### Density and lattice parameter a calculated for crystals with the cubic Laves structure

The table lists the density and lattice parameter a of 10 crystals with the cubic Laves structure, calculated with PBE in Quantum ESPRESSO 7.5. Calculations with PBE typically give slightly larger volumes than measurement, and correspondingly slightly lower densities.

| crystal | density (g/cm³) | a (Å) |
|---|---|---|
| ScAl2 | 3.02 | 7.580 |
| LuAl2 | 6.56 | 7.740 |
| CaPd2 | 7.23 | 7.745 |
| YNi2 | 7.39 | 7.186 |
| SrPd2 | 7.99 | 7.933 |
| FeNi2 | 8.17 | 6.556 |
| BaPd2 | 8.76 | 8.099 |
| Cd2Bi | 9.30 | 8.526 |
| Au2Si | 12.00 | 7.760 |
| CaIr2 | 12.96 | 7.577 |

Among these crystals, the density is highest for CaIr2, at 12.96 g/cm³, and lowest for ScAl2, at 3.02 g/cm³. No clear link between the lattice parameter a and the density is apparent in these data. CaPd2 and Au2Si have almost the same lattice parameter a (7.745 Å and 7.760 Å) but clearly different density (7.23 g/cm³ and 12.00 g/cm³).